I ran AM05 calculations in SIESTA for 14 crystals that contain lithium, and the table below gives the Poisson's ratio and Young's modulus that came out of them.

| crystal | structure | Poisson's ratio | Young's modulus (GPa) |
|---|---|---|---|
| CsLiCrO4 | F-43m | 0.40 | 20.8 |
| CsLiWO4 | F-43m | 0.39 | 25.1 |
| CsLiMoO4 | F-43m | 0.39 | 24.4 |
| Li2GeN2 | I4/mmm | 0.38 | 29.2 |
| NaLiHgTe2 | P-4m2 | 0.36 | 29.0 |
| LiGa2Pd | Heusler | 0.34 | 85.2 |
| LiBiF6 | R-3 | 0.27 | 50.3 |
| LiLaCdP2 | Pmmm | 0.25 | 103.7 |
| LiNbO3 | R3c | 0.25 | 157.4 |
| Na3Li2Cl5 | C2/m | 0.23 | 39.4 |
| Li2TaNbO6 | R3 | 0.22 | 185.9 |
| Li2TaSbO6 | R-3 | 0.22 | 239.7 |
| LiGa | Fd-3m | 0.22 | 82.1 |
| LiAlGe | half-Heusler | 0.16 | 123.8 |

The Young's modulus and the Poisson's ratio broadly run against each other here, so that a higher Young's modulus usually comes with a lower Poisson's ratio. An example that does not follow the pattern is LiNbO3, whose Young's modulus of 157.4 GPa exceeds the 82.1 GPa of LiGa, while the Poisson's ratio of LiNbO3 (0.25) is higher than that of LiGa (0.22).